Tabulated gap between filled and empty levels and defect formation energy for nitrogen interstitials in crystals that contain nitrogen

The table that follows gives calculated values of gap between filled and empty levels and defect formation energy for 11 nitrogen interstitials in crystals that contain nitrogen. All calculations were run in VASP with PBEsol.

| crystal | crystal structure | defect | gap between filled and empty levels (eV) | defect formation energy (eV) |
|---|---|---|---|---|
| ScGaIn4N6 | C2/m | N interstitial, cell of 25 atoms | 0.000 | 2.33 |
| ScInN2 | P-6m2 | N interstitial, cell of 33 atoms | 0.038 | 2.38 |
| RbC2N3 | Pbcm | N interstitial, cell of 25 atoms | 0.730 | 2.40 |
| Sc4AlN5 | C2/m | N interstitial, cell of 31 atoms | 0.000 | 2.89 |
| ZnGeN2 | P3m1 | N interstitial, cell of 37 atoms | 0.000 | 3.15 |
| Ge2SiN4 | Cc | N interstitial, cell of 29 atoms | 0.134 | 3.55 |
| AlGaIn6N8 | P3m1 | N interstitial, cell of 33 atoms | 0.000 | 3.61 |
| Mg3ZnSi4N8 | P1 | N interstitial, cell of 33 atoms | 0.529 | 4.27 |
| GaAlN2 | P3m1 | N interstitial, cell of 49 atoms | 0.000 | 4.57 |
| AlN | wurtzite | N interstitial, cell of 49 atoms | 0.515 | 7.59 |
| BN | zinc blende | N interstitial, cell of 55 atoms | 0.000 | 12.02 |

Ordering the crystals by gap between filled and empty levels does not bring any clear order into their values of defect formation energy. The 3 crystals that contain scandium have a mean defect formation energy of 2.53 eV, compared with 5.14 eV for the rest.